# Density and lattice parameter a of crystals of space group I4_1md

For 8 crystals of space group I4_1md, the density and lattice parameter a were calculated with optB88-vdW using CP2K 2026.2. The results are collected in the following table. The mean atomic mass is obtained from the formula of each compound and is therefore not an outcome of the calculations.

\begin{tabular}{lrrr}
\hline
crystal & density (g/cm³) & mean atomic mass (u) & a (Å) \\
\hline
TiMoC & 6.650 & 51.94 & 4.26 \\
TiMoN & 7.185 & 52.61 & 4.25 \\
NbP & 6.347 & 61.94 & 3.36 \\
ZrMoC & 7.434 & 66.39 & 4.47 \\
NbAs & 7.735 & 83.91 & 3.49 \\
WMoC & 12.978 & 97.27 & 4.31 \\
TaP & 11.010 & 105.96 & 3.34 \\
TaAs & 11.932 & 127.94 & 3.47 \\
\hline
\end{tabular}

Of all crystals listed, WMoC shows the highest density (12.978 g/cm³). At the other end of the range stands NbP, with 6.347 g/cm³. The data suggest that mean atomic mass and density are linked, in the sense that a higher density is mostly found together with a higher mean atomic mass. A counterexample is provided by NbP and TiMoC. The former has the higher mean atomic mass, 61.94 u as opposed to 51.94 u, but the lower density, 6.347 g/cm³ as opposed to 6.650 g/cm³. The comparison between NbP and TiMoC shows that atomic mass alone does not determine density. The atoms of NbP occupy more volume, at 16.205 Å³ per atom as opposed to 12.970 Å³, and this is why NbP is the less dense crystal despite its heavier atoms.